# Mean nearest-neighbour distance, degree of spin polarisation near the Fermi level and density of crystals of space group P-4m2: calculated values

Calculations with PBEsol in VASP 6.6.1 were made for 8 crystals of space group P-4m2, and the mean nearest-neighbour distance, degree of spin polarisation near the Fermi level and density obtained from them are listed below.

| crystal | mean nearest-neighbour distance (Å) | degree of spin polarisation (%) | density (g/cm³) |
|---|---|---|---|
| Li2FeTe2 | 2.6790 | 85 | 4.415 |
| CrFeN2 | 1.8356 | 1 | 5.921 |
| MnAl2ReSi2 | 2.4737 | 11 | 6.523 |
| MnAl2FeSn2 | 2.5729 | 56 | 6.716 |
| Ti2MnAl2FePd2 | 2.5880 | 26 | 7.353 |
| Mn2CuAgAs2 | 2.4803 | 23 | 8.016 |
| MnFeNi3Cu3 | 2.4982 | 62 | 8.851 |
| Fe3Ni3Pt2 | 2.5555 | 53 | 12.628 |

The largest mean nearest-neighbour distance in the table was that of Li2FeTe2, 2.6790 Å, and the smallest was that of CrFeN2, 1.8356 Å. The degree of spin polarisation near the Fermi level and the mean nearest-neighbour distance went largely together: a higher degree of spin polarisation near the Fermi level usually came with a larger mean nearest-neighbour distance. One exception was MnFeNi3Cu3: its degree of spin polarisation near the Fermi level was higher than that of Ti2MnAl2FePd2 (62 % against 26 %), yet its mean nearest-neighbour distance, 2.4982 Å, was smaller than the 2.5880 Å of Ti2MnAl2FePd2.